The table lists band gap and formation energy for 11 crystals of space group C2/c. I calculated all values with PBEsol in Quantum ESPRESSO 7.5.

```
crystal,band gap (eV),formation energy (eV/atom)
Li2ZrO3,3.89,-2.819
CaC2,1.71,0.067
VNiPt,0.00,-0.454
Li2TiO3,2.48,-2.729
FeCo3,0.00,0.027
PdSb2,0.00,-0.206
CaVCl5,0.00,-1.715
Li2HfO3,4.38,-2.889
Sr2TeO5,2.49,-2.151
MoP4,0.00,-0.420
Ge2SnO6,2.18,-1.663
```

Replacing one element by the next in its group raises the band gap each time: Li2TiO3 2.48 eV, Li2ZrO3 3.89 eV, Li2HfO3 4.38 eV. The band gap and the formation energy tend to move in opposite directions here. Compare CaC2 and VNiPt. The band gap of CaC2 is larger (1.71 eV against 0.00 eV), but its formation energy, 0.067 eV/atom, is higher than that of VNiPt, -0.454 eV/atom.